**Calculated mean nearest-neighbour distance and surface energy for films that contain germanium**

This covers 11 films that contain germanium. For each one the table gives mean nearest-neighbour distance and surface energy, calculated with MACE-MPA-0 in MACE.

```
crystal          crystal structure    film  mean nearest-neighbour distance (Å)  surface energy (J/m²)
Ge2N2O(110)                 Cmc2_1   9.8 Å                               1.7932                  1.217
MgGeO3(001)                   C2/c  10.3 Å                               1.8053                  1.161
VGeO4(100)                    Cmmm   9.5 Å                               1.8732                  0.822
Cu2GeS3(100)                  Imm2   3.7 Å                               2.2151                  0.247
NiGe(010)                     Pnma   3.5 Å                               2.3560                  1.100
CuAgGeSe3(010)                  Cm   6.2 Å                               2.4117                  0.266
YNi2Ge2(100)                I4/mmm   8.1 Å                               2.4589                  1.363
Pd2SiGe(010)                Pmc2_1  18.8 Å                               2.4734                  1.370
Pt3Ge(010)                    C2/m   7.8 Å                               2.4854                  1.599
WSiGe(100)                    Cmmm   9.2 Å                               2.5915                  1.474
HfTiSi2Ge2(100)                 C2   8.7 Å                               2.6148                  1.450
```

Pt3Ge(010) has the highest surface energy, at 1.599 J/m². Cu2GeS3(100) has the lowest, at 0.247 J/m². Crystals with a larger mean nearest-neighbour distance mostly have a higher surface energy as well. It's a tendency, not a rule. The trend breaks for CuAgGeSe3(010) and Ge2N2O(110). Their mean nearest-neighbour distances are 2.4117 Å and 1.7932 Å, their surface energies 0.266 J/m² and 1.217 J/m². So CuAgGeSe3(010) has the larger mean nearest-neighbour distance but a lower surface energy. The mean surface energy is 1.431 J/m² for the 3 crystals that contain silicon. For all others it is 0.972 J/m².